The table below lists the electron affinity, mean nearest-neighbour distance, ionisation energy and minimum direct gap of 9 films that contain niobium, calculated with r2SCAN+D3(BJ)-ATM in the unnamed plane-wave code.

| crystal | crystal structure | film | electron affinity (eV) | mean nearest-neighbour distance (Å) | ionisation energy (eV) | minimum direct gap (eV) |
|---|---|---|---|---|---|---|
| NaNbO3(10-11) | – | 9 Å, O at the surface | 2.5 | 1.952 | 6.8 | 4.45 |
| NbN(110) | I4_1md | 17.5 Å | 2.5 | 2.178 | 2.9 | 0.39 |
| Na2Nb2SO5(10-11) | – | 9 Å, S at the surface | 3.5 | 2.013 | 6.7 | 3.26 |
| YNbO4(010) | C2/c | 16.4 Å | 3.6 | 1.935 | 7.4 | 3.91 |
| Na2Nb2SeO5(10-11) | – | 9 Å, Se at the surface | 3.7 | 2.029 | 6.5 | 2.86 |
| TaNbO5(010) | P2_1/m | 3.8 Å | 3.8 | 1.844 | 7.1 | 3.36 |
| NbGaO4(001) | P2/c | 7.4 Å | 4.0 | 1.887 | 7.0 | 3.09 |
| Nb2Se3(010) | P2_1/m | 5.2 Å | 4.5 | 2.522 | 4.8 | 0.36 |
| NbVO5(010) | Cm | 5.5 Å | 4.7 | 1.733 | 6.9 | 2.27 |

- As a rule, the ionisation energy tends to be lower where the mean nearest-neighbour distance is larger.
- An example that does not fit is YNbO4(010), whose mean nearest-neighbour distance (1.935 Å) is larger than that of NbVO5(010) (1.733 Å), although its ionisation energy (7.4 eV) is higher than that of NbVO5(010) (6.9 eV).
- YNbO4(010) has the highest ionisation energy in the table, 7.4 eV, and NbN(110) the lowest, 2.9 eV.